Calculated density of states near the Fermi level and mean nearest-neighbour distance of crystals of space group Fm-3m that contain platinum

We ran PBE calculations in VASP 6.6.1 for 11 crystals of space group Fm-3m that contain platinum. The table shows the resulting density of states near the Fermi level and mean nearest-neighbour distance.

| crystal | DOS within 0.2 eV of the Fermi level (states/eV per atom) | mean nearest-neighbour distance (Å) |
|---|---|---|
| AuPt7 | 1.5 | 2.820 |
| Cs2AuPtH6 | 0.2 | 2.077 |
| FeNi6Pt | 1.2 | 2.549 |
| Cu3Pt | 0.3 | 2.568 |
| CuPt7 | 1.3 | 2.780 |
| Li3Pt | 0.3 | 2.627 |
| Ni7Pt | 1.6 | 2.541 |
| Cs2AuPtF6 | 0.2 | 2.351 |
| Pt7Sb | 1.1 | 2.844 |
| Cs2AuPtO6 | 1.2 | 2.213 |
| Ni3Pt | 1.7 | 2.519 |

Across the table, the mean nearest-neighbour distance ranges from 2.077 Å for Cs2AuPtH6 to 2.844 Å for Pt7Sb. We see no clear link between the density of states near the Fermi level and the mean nearest-neighbour distance here.